Crystals of space group Pm that contain nickel: density and lattice parameter b

For 9 crystals of space group Pm that contain nickel, the table gives the density and lattice parameter b as obtained from PET-OMAD-S calculations carried out with UPET. Unlike the other columns, the mean atomic mass needs no calculation. It is fixed by the formula alone.

| crystal | mean atomic mass (u) | density (g/cm³) | b (Å) |
|---|---|---|---|
| NiCu8Ag6Pt | 88.09 | 10.7 | 2.7136 |
| NiPdPt2Si4 | 83.45 | 9.9 | 3.5163 |
| ZrNbNi2 | 75.38 | 8.3 | 3.9615 |
| NiPd2PtSi4 | 72.37 | 8.6 | 3.4818 |
| Ni3PdSi2Sn2 | 72.01 | 8.0 | 3.6928 |
| TiCoNi2Ge4 | 64.34 | 7.7 | 3.6057 |
| Ni8Si3Ge | 52.20 | 8.0 | 3.7090 |
| Fe3NiP4 | 43.77 | 6.5 | 3.2112 |
| CoNi3Si4 | 43.42 | 6.1 | 3.2659 |

The largest lattice parameter b in the table belongs to ZrNbNi2 (3.9615 Å), the smallest to NiCu8Ag6Pt (2.7136 Å). Knowing the lattice parameter b of a crystal in this table tells us little about its density. The mean lattice parameter b is 3.2372 Å for the 3 crystals that contain platinum and 3.5743 Å for all other crystals in the table. Whether each of these crystals can be made is a question these calculations do not answer, and some of them exist only on paper.